# Table of band gaps for crystals that contain gallium

For 13 crystals that contain gallium, the band gaps were calculated with PW91 in Elk. The results follow. The structures used here are those obtained by relaxation with PBE. Mean atomic masses are taken from the formulas, not from the calculations.

| crystal | structure | band gap (eV) | mean atomic mass (u) |
|---|---|---|---|
| GaAlP2 | P-4m2 | 1.6 | 39.7 |
| GaAlP2 | P3m1 | 1.5 | 39.7 |
| AlGa2InP4 | P-42m | 1.3 | 50.6 |
| Ga2AsP | P-4m2 | 0.8 | 61.3 |
| GaInP2 | P-4m2 | 0.7 | 61.6 |
| GaN | rock salt | 0.4 | 41.9 |
| Al2GaSb3 | P3m1 | 0.3 | 81.5 |
| GaCuS2 | R3m | 0.2 | 49.3 |
| GaInSbAs | R3m | 0.0 | 95.3 |
| Ga2SbAs | P-4m2 | 0.0 | 84.0 |
| Zr2Al3Ga3 | P-4m2 | 0.0 | 59.1 |
| Ga2BiAs | P-4m2 | 0.0 | 105.8 |
| GaCuSi | half-Heusler | 0.0 | 53.8 |

A higher mean atomic mass generally goes with a smaller band gap. Ga2AsP and GaCuS2 depart from this. Ga2AsP has the higher mean atomic mass (61.3 u against 49.3 u), yet its band gap is larger (0.8 eV against 0.2 eV).